For 7 phosphorus-doped crystals that contain sulfur we tabulate the maximum gap near the Fermi level and change in volume per atom. These are computed results, obtained with r2SCAN using the unnamed plane-wave code.

```
crystal    crystal structure                     defect  max. gap near the Fermi level (eV)  change in volume (%)
Bi2S3O12                C2/c  P-doped, cell of 34 atoms                                 2.0                   2.9
Mg6Se5S                 C2/m  P-doped, cell of 48 atoms                                 2.3                   0.4
Zr2SN2              P6_3/mmc  P-doped, cell of 40 atoms                                 0.8                   0.2
Cu2ZnSnS4             Pmn2_1  P-doped, cell of 32 atoms                                 0.5                   0.2
Cu2HgGeS4             Pmn2_1  P-doped, cell of 32 atoms                                 0.4                   0.2
Cu2GeTeS2               Imm2  P-doped, cell of 30 atoms                                 0.3                   0.0
PbS                rock salt  P-doped, cell of 32 atoms                                 0.5                  −0.8
```

For the change in volume per atom, the extremes are P-doped Bi2S3O12 (2.9 %) and P-doped PbS (−0.8 %), the former being the largest and the latter the smallest. There is a tendency, rather than a strict rule, for a larger maximum gap near the Fermi level to accompany a larger change in volume per atom. Compare P-doped PbS with P-doped Cu2HgGeS4. The maximum gap near the Fermi level is 0.5 eV for P-doped PbS and 0.4 eV for P-doped Cu2HgGeS4, so P-doped PbS has the larger maximum gap near the Fermi level, but its change in volume per atom is smaller: −0.8 % against 0.2 %.